Below are the outward shift of the neighbours and maximum shift of a host atom of 14 molybdenum vacancies. All values come from SevenNet-0 calculations run in SevenNet.

| crystal | crystal structure | defect | mean outward shift of neighbours (Å) | max. shift of a host atom (Å) |
|---|---|---|---|---|
| Ta2WMoN4 | P-6m2 | Mo vacancy, cell of 31 atoms | 0.036 | 0.23 |
| Ta2Mo2CN3 | P3m1 | Mo vacancy (next to 6 N), cell of 31 atoms | 0.041 | 0.32 |
| WMoN2 | P3m1 | Mo vacancy (site 2 of 2), cell of 31 atoms | −0.046 | 0.19 |
| Al2WMo5 | P-4m2 | Mo vacancy (site 1 of 2), cell of 31 atoms | 0.008 | 0.05 |
| La2TiMoN4 | P-6m2 | Mo vacancy, cell of 31 atoms | 0.229 | 0.24 |
| MoS2 | – | Mo vacancy, sheet, cell of 35 atoms | 0.007 | 0.06 |
| MoSiGe | I4mm | Mo vacancy, cell of 26 atoms | −0.019 | 0.11 |
| NbMo3As4 | Pm | Mo vacancy (site 1 of 3), −1% biaxial strain in the (001) plane, cell of 31 atoms | −0.071 | 0.15 |
| MoTe2 | – | Mo vacancy, sheet, cell of 35 atoms | −0.034 | 0.19 |
| WMoB4 | R3m | Mo vacancy, cell of 23 atoms | −0.050 | 0.17 |
| TaMo | Cmmm | Mo vacancy, cell of 31 atoms | −0.079 | 0.16 |
| OsMo3 | Pm-3n | Mo vacancy, cell of 31 atoms | −0.032 | 0.09 |
| MoN | P6_3/mmc | Mo vacancy (site 2 of 2), cell of 31 atoms | −0.020 | 0.11 |
| AlPtMo6 | Pm-3 | Mo vacancy, cell of 31 atoms | −0.011 | 0.07 |

Looking at the outward shift of the neighbours, the Mo vacancy in La2TiMoN4 comes out on top with 0.229 Å, and the Mo vacancy in TaMo comes last with −0.079 Å. For this set of crystals, knowing the outward shift of the neighbours tells us little about the maximum shift of a host atom. On average, the outward shift of the neighbours is 0.048 Å for the 5 crystals that contain nitrogen and −0.031 Å for all others.